The maximum atomic spin moment, distance to the site's neighbours and change in volume per atom shown below for 11 point defects in crystals that contain antimony were calculated with PBEsol, with every run done in VASP 6.6.1.

```
crystal     crystal structure                      defect  max. spin moment of an atom (μB)  mean distance to neighbours (Å)  change in volume (%)
MnAuSb           half-Heusler  Cr-doped, cell of 24 atoms                              4.12                            2.786                  0.17
MnPtSb           half-Heusler                    12.5% Zn                              3.92                            2.698                  1.08
MnNi2Sb               Heusler  Pd-doped, cell of 32 atoms                              3.52                            2.662                  1.38
MnCuSb                  I-4m2  Bi-doped, cell of 24 atoms                              3.85                            2.648                  1.12
NaMnSb                 P4/nmm  Fe-doped, cell of 24 atoms                              3.54                            2.630                 -1.49
ZnNiSb           half-Heusler  Fe-doped, cell of 24 atoms                              1.55                            2.542                  0.28
LaFe4Sb12                Im-3                      25% Co                              0.00                            2.525                 -0.34
MnNiSb           half-Heusler                    12.5% Ge                              3.62                            2.447                 -2.01
K5NaSb2O8                  P2                     6.25% N                              0.57                            2.192                  1.09
TiNbSbO6                  P-1                     4.17% N                              0.49                            2.057                  0.79
Ta2NbSbO10                 Cm                        5% N                              0.50                            1.987                 -0.32
```

The largest maximum atomic spin moment in the table, 4.12 μB, is found for Cr-doped MnAuSb. At the other end, LaFe4Sb12 with 25% Co has the smallest maximum atomic spin moment, 0.00 μB. There is a general trend for the distance to the site's neighbours and the maximum atomic spin moment to rise together, although it does not hold for every crystal. Compare Pd-doped MnNi2Sb and MnNiSb with 12.5% Ge. The distance to the site's neighbours of Pd-doped MnNi2Sb (2.662 Å) is larger than that of MnNiSb with 12.5% Ge (2.447 Å), but the maximum atomic spin moment of Pd-doped MnNi2Sb (3.52 μB) is smaller than that of MnNiSb with 12.5% Ge (3.62 μB). For the other crystals the mean maximum atomic spin moment is 0.62 μB, whereas the 6 crystals that contain manganese average 3.76 μB.